Films that contain iridium compared by work function, mean nearest-neighbour distance and density of states near the Fermi level

The table below lists the work function, mean nearest-neighbour distance and density of states near the Fermi level of 7 films that contain iridium, all calculated with PBEsol in GPAW.

```
crystal          crystal structure                    film  work function (eV)  mean nearest-neighbour distance (Å)  DOS within 0.2 eV of the Fermi level (states/eV per atom)
IrO2(001)                   rutile                   4.7 Å                4.83                               1.8950                                                        1.1
Mg3Mn3Ir2(0001)                  –  8 Å, Mg at the surface                4.23                               2.4430                                                        1.0
AlCo2Ir(010)                  Immm                   8.2 Å                4.88                               2.4552                                                        1.1
IrRu(110)                        –  8 Å, Ir at the surface                5.37                               2.5792                                                        1.2
IrMo(11-20)                WC type                   8.3 Å                4.58                               2.6019                                                        1.1
PtIr(010)                     Pmmn                   7.7 Å                5.66                               2.6515                                                        1.4
ScIr3(111)                       –  9 Å, Sc at the surface                4.64                               2.7101                                                        1.0
```

The work function and the mean nearest-neighbour distance don't appear to be related in any obvious way here. Of all the crystals listed, ScIr3(111) has the largest mean nearest-neighbour distance and IrO2(001) the smallest mean nearest-neighbour distance: 2.7101 Å and 1.8950 Å, respectively.